## Defect formation energy and maximum shift of a host atom of point defects in crystals that contain tantalum

For 9 point defects in crystals that contain tantalum I computed the defect formation energy and maximum shift of a host atom with PET-OMAD-S. The calculations were carried out in UPET, and the table summarizes the results.

```
crystal	crystal structure	defect	defect formation energy (eV)	max. shift of a host atom (Å)
HfTa3C4	R-3m	Hf vacancy, cell of 31 atoms	6.36	0.07
Ta4NbC5	R-3m	Nb vacancy, cell of 39 atoms	4.50	0.08
TaNb2N3	P-6m2	N interstitial, cell of 25 atoms	3.92	0.66
TaNbN2	P-3m1	N vacancy, cell of 35 atoms	3.14	0.03
TiTaAl6	Cmmm	Al vacancy (site 1 of 3), cell of 31 atoms	2.00	0.04
TaSiC2	R3m	C vacancy (next to 3 Si and 1 Ta), cell of 27 atoms	1.37	0.36
TiTaRu2	P4/mmm	Ta vacancy, cell of 31 atoms	1.16	0.10
TaAgO3	R-3c	H interstitial, cell of 31 atoms	0.29	0.29
TaC	rock salt	C vacancy, cell of 31 atoms	-0.86	0.07
```

I find the highest defect formation energy for the Hf vacancy in HfTa3C4 (6.36 eV) and the lowest defect formation energy for the C vacancy in TaC (-0.86 eV). I see no systematic connection between the maximum shift of a host atom and the defect formation energy in these data. Of the crystals in the table, 3 contain niobium. Their defect formation energy averages 3.85 eV, against 1.72 eV for all others.